Films with (11-20) faces: ionisation energy, electron affinity and band gap

For each of 10 films with (11-20) faces, ionisation energy, electron affinity and band gap are given. These were obtained with revPBE, run in VASP 6.6.1. A separate PBEsol relaxation preceded these calculations.

\begin{tabular}{lrrrrr}
\hline
crystal & crystal structure & film & ionisation energy (eV) & electron affinity (eV) & band gap (eV) \\
\hline
Al2AsP(11-20) & R3m & 9.9 Å & 5.409 & 4.539 & 0.870 \\
ScAlN2(11-20) & P3m1 & 5.0 Å & 4.150 & 2.351 & 1.799 \\
YNbSN2(11-20) & P-6m2 & 7.3 Å & 5.357 & 4.596 & 0.760 \\
GeSn2C(11-20) & R3m & 5.9 Å & 4.228 & 4.035 & 0.192 \\
Si2GeC(11-20) & R3m & 3.5 Å & 4.946 & 4.075 & 0.871 \\
CdHgTeS(11-20) & R3m & 8.7 Å & 5.230 & 4.012 & 1.218 \\
GeSn2Te2Se(11-20) & P3m1 & 4.3 Å & 4.515 & 3.657 & 0.858 \\
Si2GeSn(11-20) & R3m & 6.1 Å, H-capped & 4.693 & 3.221 & 1.472 \\
GaAlAs2(11-20) & R3m & 8.0 Å & 5.088 & 4.004 & 1.084 \\
AsP(11-20) & – & 9 Å, As at the surface & 4.833 & 4.638 & 0.195 \\
\hline
\end{tabular}

At 4.638 eV, the electron affinity of AsP(11-20) is the largest in the table. The smallest is that of ScAlN2(11-20), at 2.351 eV. A larger band gap mostly goes with a smaller electron affinity here. Compare Al2AsP(11-20) (band gap 0.870 eV, electron affinity 4.539 eV) with GeSn2C(11-20) (band gap 0.192 eV, electron affinity 4.035 eV). Al2AsP(11-20) has the larger band gap, yet the larger electron affinity.